The substitution energy and distance to the site's neighbours of 13 germanium-doped crystals that contain phosphorus were calculated with LDA, using VASP, and are collected in the table.

```
crystal     crystal structure                                                                defect  substitution energy (eV)  mean distance to neighbours (Å)
Al3As2P                  Imm2                                            Ge-doped, cell of 30 atoms                      2.17                             2.43
Hf2Ru2AsP                 P-6                                            Ge-doped, cell of 36 atoms                      0.24                             2.65
MgHfP2                   R-3m                                            Ge-doped, cell of 28 atoms                      1.84                             2.67
Ga3AsPN                  P3m1                                            Ge-doped, cell of 24 atoms                      1.46                             2.35
AlGa4As3P2                R3m                                            Ge-doped, cell of 30 atoms                      1.09                             2.38
TaNbP2                   Imm2   Ge-doped, +0.5% biaxial strain in the (010) plane, cell of 36 atoms                      1.75                             2.57
GaIn5P6                    Pm                                            Ge-doped, cell of 24 atoms                      1.01                             2.39
In2SbP                   P3m1  Ge-doped, +0.5% biaxial strain in the (0001) plane, cell of 36 atoms                      0.45                             2.58
GaAlP2                     Cm                                            Ge-doped, cell of 32 atoms                      1.46                             2.36
CeOs4P12                 Im-3                                            Ge-doped, cell of 34 atoms                      1.45                             2.41
B2PN                      R3m                                            Ge-doped, cell of 28 atoms                      2.45                             1.95
Al4Ga2As5P               P3m1                                            Ge-doped, cell of 36 atoms                      1.77                             2.42
AlB3As2P2                 R3m                                            Ge-doped, cell of 32 atoms                      0.49                             2.06
```

The substitution energy of Ge-doped B2PN, 2.45 eV, is the highest substitution energy in the set. At the other end lies Ge-doped Hf2Ru2AsP, with 0.24 eV. In this set, substitution energy and distance to the site's neighbours do not appear to be related in any clear way. Defect energies are for neutral defects, with atoms exchanged against the pure elements.